We calculate the defect formation energy, outward shift of the neighbours and maximum shift of a host atom of 7 mercury vacancies with PET-OMat-S, using UPET, and collect the values in the table below.

| crystal | crystal structure | defect | defect formation energy (eV) | mean outward shift of neighbours (Å) | max. shift of a host atom (Å) |
|---|---|---|---|---|---|
| Hg4Pt | Im-3m | Hg vacancy, cell of 24 atoms | 0.28 | 0.054 | 0.283 |
| HgS | P6_3mc | Hg vacancy (site 3 of 3), cell of 35 atoms | 1.95 | -0.088 | 0.164 |
| Zn2CdHgS4 | P3m1 | Hg vacancy, cell of 31 atoms | 2.10 | -0.149 | 0.163 |
| Mg2Cd3Hg3Se8 | P222 | Hg vacancy (site 1 of 2), cell of 31 atoms | 2.29 | -0.172 | 0.184 |
| Hg2TeS | P6_3mc | Hg vacancy (next to 1 S and 3 Te), cell of 31 atoms | 1.17 | -0.300 | 0.349 |
| ZnHg3Te2Se2 | Cm | Hg vacancy (next to 1 Se and 3 Te), cell of 31 atoms | 1.27 | -0.329 | 0.406 |
| Li2HgI4 | P-42m | Hg vacancy, cell of 27 atoms | 2.30 | -0.475 | 0.755 |

The largest maximum shift of a host atom belongs to the Hg vacancy in Li2HgI4 (0.755 Å), the smallest to the Hg vacancy in Zn2CdHgS4 (0.163 Å). Crystals with a larger outward shift of the neighbours mostly have a smaller maximum shift of a host atom. Counter to this tendency, the maximum shift of a host atom of the Hg vacancy in Hg4Pt (0.283 Å) is larger than that of the Hg vacancy in Zn2CdHgS4 (0.163 Å), even though the outward shift of the neighbours of the Hg vacancy in Hg4Pt is larger (0.054 Å vs -0.149 Å).